Listed: 14 crystals with the rock-salt structure, with their minimum direct gap and lattice parameter a from r2SCAN+rVV10 calculations in VASP 6.6.1.

```
crystal,minimum direct gap (eV),a (Å)
LaN,0.2,5.289
PbTe,1.0,6.491
TlF,2.2,5.513
CsH,2.5,6.303
YbTe,2.8,6.274
MgTe,2.8,5.925
ZnO,3.0,4.265
AgBr,3.2,5.740
MgSe,3.5,5.449
RbI,4.4,7.318
KI,4.6,7.014
KBr,5.0,6.545
LiI,5.2,5.971
MgO,5.7,4.187
```

There is no clear relation between the minimum direct gap and the lattice parameter a of these crystals. For the 3 crystals that contain iodine, the lattice parameter a averages 6.768 Å. For the remaining crystals it averages 5.635 Å. RbI has the largest lattice parameter a in the table, 7.318 Å, and MgO the smallest, 4.187 Å.